# A table of mean nearest-neighbour distance and maximum atomic spin moment for sheets that contain iron

The table below lists the mean nearest-neighbour distance and maximum atomic spin moment of 12 sheets that contain iron, all calculated with PBE+D3(BJ) in VASP 6.6.1.

| crystal | form | mean nearest-neighbour distance (Å) | max. spin moment of an atom (μB) |
|---|---|---|---|
| FeTe | 4 layers | 2.554 | 2.02 |
| MnFeTeSe | 3 layers | 2.433 | 2.18 |
| VFeTe2S2 | 2 layers | 2.397 | 1.86 |
| FeCoO4 | 2 layers | 1.876 | 2.04 |
| Ca2FeClO3 | 2 layers | 2.181 | 3.43 |
| Mn2FeO6 | 2 layers | 1.904 | 2.78 |
| Fe3Se2S | single layer | 2.253 | 2.52 |
| Fe4Te3Se | 2 layers | 2.473 | 1.99 |
| Fe2AsI | 4 layers | 2.474 | 2.42 |
| Fe2TeSe | single layer | 2.433 | 1.83 |
| FeRuTeC | single layer | 2.177 | 1.38 |
| NbFeTe3 | single layer | 2.664 | 2.15 |

There is no obvious trend linking mean nearest-neighbour distance to maximum atomic spin moment among these crystals. Splitting the table helps: the 7 entries that contain tellurium average 1.92 μB in maximum atomic spin moment, the remaining ones 2.64 μB.